Results for crystals of space group P4/mmm: mean nearest-neighbour distances

We calculate mean nearest-neighbour distances for 12 crystals of space group P4/mmm with PET-MAD-S 1.6, running UPET, and list the results below. The mean atomic mass follows from the formula of each crystal and is no output of the calculations.

```
crystal    mean nearest-neighbour distance (Å)  mean atomic mass (u)
Cs2AuAsI6                                 3.13                 129.9
La2In8Ir                                  3.07                 126.2
TiTa                                      2.84                 114.4
GaSnTe2                                   3.08                 110.9
MgIn                                      3.15                  69.6
TiSnPb2O6                                 2.14                  67.7
LiAlAg2                                   2.73                  62.4
Ba2NbInO6                                 2.18                  57.8
AlGaCo2                                   2.45                  53.6
Al5CoNi4                                  2.47                  42.9
Al5Ni3                                    2.53                  38.9
TiVCN                                     2.10                  31.2
```

The mean nearest-neighbour distance is largest for MgIn (3.15 Å) and smallest for TiVCN (2.10 Å). We see a general tendency for a higher mean atomic mass to go with a larger mean nearest-neighbour distance.

Compare TiSnPb2O6 with Al5Ni3: the mean atomic mass of TiSnPb2O6 is higher (67.7 u against 38.9 u), and still its mean nearest-neighbour distance is smaller, at 2.14 Å against 2.53 Å. Likewise, the comparison of La2In8Ir with MgIn runs against the tendency. La2In8Ir has the higher mean atomic mass, 126.2 u compared with 69.6 u, but its mean nearest-neighbour distance of 3.07 Å is smaller than the 3.15 Å we compute for MgIn.